Here we give the minimum direct gaps for 8 crystals of four elements. These are calculated values, obtained with TASK in GPAW. Before these calculations, all structures were relaxed with a different method, LDA. Keep in mind that the mean atomic mass is taken from the formula and is not an output of the calculations.

```
crystal             mean atomic mass (u)  minimum direct gap (eV)
ZrHf2TiSe8 (P-42m)                  94.0                     0.82
Sc2GeTe3Se (Imm2)                   89.2                     0.89
AlIn2SbAs2 (Imm2)                   88.0                     1.19
GaB2PN2 (P3m1)                      25.1                     1.72
AlGa2InAs4 (Cm)                     72.6                     1.84
TiSnPb2O6 (P4mm)                    67.7                     3.61
Sr2HfTiO6 (I4/m)                    49.8                     3.82
Ca2TaAlO6 (I4/m)                    38.4                     5.24
```

The largest minimum direct gap in the table, 5.24 eV, is found for Ca2TaAlO6. At the other end, ZrHf2TiSe8 has the smallest minimum direct gap, 0.82 eV. Crystals with a higher mean atomic mass tend to have a smaller minimum direct gap, though not without exceptions. Compare TiSnPb2O6 and GaB2PN2. The mean atomic mass of TiSnPb2O6 (67.7 u) is higher than that of GaB2PN2 (25.1 u), but the minimum direct gap of TiSnPb2O6 (3.61 eV) is larger than that of GaB2PN2 (1.72 eV).